For 10 iridium-doped crystals, the distance to the site's neighbours, change in volume per atom and density of states near the Fermi level were computed with r2SCAN+rVV10 in the unnamed code, and the results appear in the table.

```
crystal    crystal structure                      defect  mean distance to neighbours (Å)  change in volume (%)  DOS within 0.4 eV of the Fermi level (states/eV per atom)
CoSi2               fluorite  Ir-doped, cell of 24 atoms                             2.42                   2.6                                                        0.3
TiCo2            cubic Laves  Ir-doped, cell of 24 atoms                             2.41                   2.1                                                        1.3
CoNiCu2                   Cm  Ir-doped, cell of 24 atoms                             2.53                   1.6                                                        0.7
AlFeCo2              Heusler  Ir-doped, cell of 32 atoms                             2.51                   1.6                                                        0.3
Co                       hcp  Ir-doped, cell of 36 atoms                             2.51                   1.4                                                        0.8
Hf4Co7Ge6              Im-3m  Ir-doped, cell of 34 atoms                             2.53                   1.0                                                        0.5
Rh                       fcc  Ir-doped, cell of 27 atoms                             2.67                   0.1                                                        1.3
PtSe2              CdI2 type  Ir-doped, cell of 54 atoms                             2.49                  -1.6                                                        0.2
AuSn               NiAs type  Ir-doped, cell of 32 atoms                             2.74                  -1.8                                                        0.4
Ge2Sb2Te5              P-3m1  Ir-doped, cell of 36 atoms                             2.72                  -2.6                                                        0.3
```

The largest distance to the site's neighbours belonged to Ir-doped AuSn (2.74 Å), the smallest to Ir-doped TiCo2 (2.41 Å). The change in volume per atom and the distance to the site's neighbours tended to move in opposite directions in this table.

One exception was Ir-doped CoNiCu2 compared with Ir-doped PtSe2. Its change in volume per atom was larger, at 1.6 % versus -1.6 %, but its distance to the site's neighbours, at 2.53 Å, was larger than the 2.49 Å of Ir-doped PtSe2. For the 6 crystals that contain cobalt, the average distance to the site's neighbours was 2.48 Å. The remaining crystals averaged 2.66 Å.